Calculated density of states near the Fermi level and net spin moment per atom for crystals of space group I4/mmm

This data set lists the density of states near the Fermi level and net spin moment per atom of 8 crystals of space group I4/mmm, all calculated with RPBE in SIESTA. Structural relaxation was done beforehand with PBEsol, and the values here were calculated on those structures.

| crystal | DOS within 0.2 eV of the Fermi level (states/eV per atom) | net moment per atom (μB) |
|---|---|---|
| BaMnPb2 | 0.73 | 0.000 |
| Ba2Ni2S2OF2 | 0.54 | 0.237 |
| Ba2Co2S2OF2 | 0.38 | 0.636 |
| YCo2Pb2 | 0.85 | 0.288 |
| BaMnSn2 | 0.79 | 0.000 |
| Ba2Fe2S2OF2 | 0.34 | 0.877 |
| Ba2CuWO6 | 0.26 | 0.000 |
| Sr2RhO4 | 0.47 | 0.129 |

There is no clear connection between the density of states near the Fermi level and the net spin moment per atom among these crystals. The density of states near the Fermi level ranges from 0.26 states/eV per atom for Ba2CuWO6 to 0.85 states/eV per atom for YCo2Pb2.